Listed below are 6 films that contain nitrogen with their band gap, electron affinity and ionisation energy. All values were calculated with HSE06+D3(BJ), using the unnamed code. Crystal structures were relaxed with PBEsol before these calculations.

| crystal | crystal structure | film | band gap (eV) | electron affinity (eV) | ionisation energy (eV) |
|---|---|---|---|---|---|
| Sc4InN5(100) | C2/m | 18.4 Å | 0.5 | 3.176 | 3.6 |
| Sc5AlN6(100) | C2/m | 13.2 Å | 1.1 | 2.696 | 3.8 |
| SiGeSnN4(010) | P2_1/m | 7.8 Å | 1.2 | 5.105 | 6.3 |
| Y2ScGaN4(11-20) | R3m | 8.2 Å | 1.6 | 1.937 | 3.5 |
| YSc3InN5(110) | I4mm | 6.9 Å | 2.0 | 2.085 | 4.0 |
| AlN(001) | rock salt | 4.0 Å | 4.1 | 1.526 | 5.6 |

The band gap ranges from 0.5 eV for Sc4InN5(100) to 4.1 eV for AlN(001). Broadly, as the band gap rises here, the electron affinity falls. One exception: SiGeSnN4(010) has a larger band gap than Sc4InN5(100), 1.2 eV against 0.5 eV, but a larger electron affinity, 5.105 eV against 3.176 eV.